Below are calculated effective electron mass, formation energy and band gap for 13 crystals that contain potassium. The calculations used PBE and ran in GPAW 26.7.0.

| crystal | structure | electron mass (mₑ) | formation energy (eV/atom) | band gap (eV) |
|---|---|---|---|---|
| KSiSn2P3 | Pmc2_1 | 0.455 | -0.2069 | 1.1 |
| RbKAu6S4 | Cm | 0.371 | -0.3185 | 1.3 |
| K2NaAu3Sb2 | R-3m | 0.279 | -0.4015 | 0.9 |
| K2MnPI | Ima2 | 1.179 | -0.5654 | 0.3 |
| K2Ca2BiAs | P4mm | 0.186 | -0.7701 | 1.0 |
| KLiS2 | P3m1 | 0.505 | -0.8453 | 1.2 |
| K2CdSiSe4 | I-4 | 0.281 | -0.8638 | 2.0 |
| K5NaSe3 | P-62m | 0.266 | -0.9380 | 1.2 |
| K2BrCl | P4mm | 0.372 | -1.8434 | 4.0 |
| KCa4AsO3 | P-6m2 | 0.383 | -1.9061 | 1.3 |
| KV2SbO8 | R-3 | 2.863 | -2.0204 | 2.7 |
| KScHfSnO6 | Pm | 0.454 | -2.5084 | 2.6 |
| KLaZr2O6 | Imm2 | 1.089 | -3.1912 | 3.7 |

There is a clear trend. A larger band gap tends to come with a lower formation energy. A few crystals may break it. The tendency does not hold for KSiSn2P3 and K2MnPI. With 1.1 eV against 0.3 eV, KSiSn2P3 has the larger band gap, but with -0.2069 eV/atom against -0.5654 eV/atom, its formation energy is higher. The band gap ranges from 0.3 eV for K2MnPI up to 4.0 eV for K2BrCl. 4 crystals in the table contain oxygen. Their mean band gap is 2.6 eV. For the rest, it is 1.4 eV. Band gaps calculated with PBE are usually smaller than measured ones.